Calculations with PET-OMat-S in UPET 0.3.1 provide the surface energy and mean nearest-neighbour distance of 12 films that contain iridium, which are set out in the table below.

| crystal | crystal structure | film | surface energy (J/m²) | mean nearest-neighbour distance (Å) |
|---|---|---|---|---|
| MnIrB4(110) | Pmm2 | 9.7 Å | 1.78 | 1.85 |
| IrO2(100) | rutile | 9.0 Å | 1.80 | 1.97 |
| NiIrSiGe(010) | Pmc2_1 | 17.8 Å | 2.30 | 2.37 |
| NiIrGe2(100) | Pmn2_1 | 7.3 Å | 1.44 | 2.41 |
| Co6Ir(10-11) | R-3 | 8.3 Å | 2.54 | 2.41 |
| Al3Rh2Ir(001) | C2/m | 12.6 Å | 1.70 | 2.55 |
| LiGa2Ir(110) | Heusler | 6.4 Å | 0.89 | 2.60 |
| Pt3Ir(110) | P4/mmm | 4.0 Å | 2.01 | 2.64 |
| IrRu2(0001) | CdI2 type | 13.2 Å | 2.75 | 2.65 |
| PdIr(10-11) | R-3m | 4.8 Å | 1.85 | 2.65 |
| IrRu(110) | P4/mmm | 9.5 Å | 3.13 | 2.65 |
| Pd3Ir2(001) | Immm | 13.6 Å | 1.62 | 2.69 |

The highest surface energy in the table is found for IrRu(110), namely 3.13 J/m², and the lowest for LiGa2Ir(110), namely 0.89 J/m². In this table, the mean nearest-neighbour distance and the surface energy do not appear to be related in any clear way.